The table lists the density and lattice parameter a of 7 crystals of space group Pmmn that contain tin, as calculated with PET-MAD-S 1.6 in UPET.

| crystal | density (g/cm³) | a (Å) |
|---|---|---|
| ZrSnO4 | 6.65 | 3.57 |
| SnPbTeS | 6.77 | 4.34 |
| Cu3Sn | 9.16 | 4.28 |
| Cu2AgSn | 9.36 | 4.45 |
| NiCu2Sn | 9.44 | 4.31 |
| CuAg2Sn | 9.56 | 4.64 |
| Ag3Sn | 9.73 | 4.81 |

In most cases, the density is higher where the lattice parameter a is larger. An exception is formed by SnPbTeS and Cu3Sn: SnPbTeS has the larger lattice parameter a (4.34 Å against 4.28 Å), yet its density is lower (6.77 g/cm³ against 9.16 g/cm³). Values of lattice parameter a extend from 3.57 Å, calculated for ZrSnO4, up to 4.81 Å, calculated for Ag3Sn.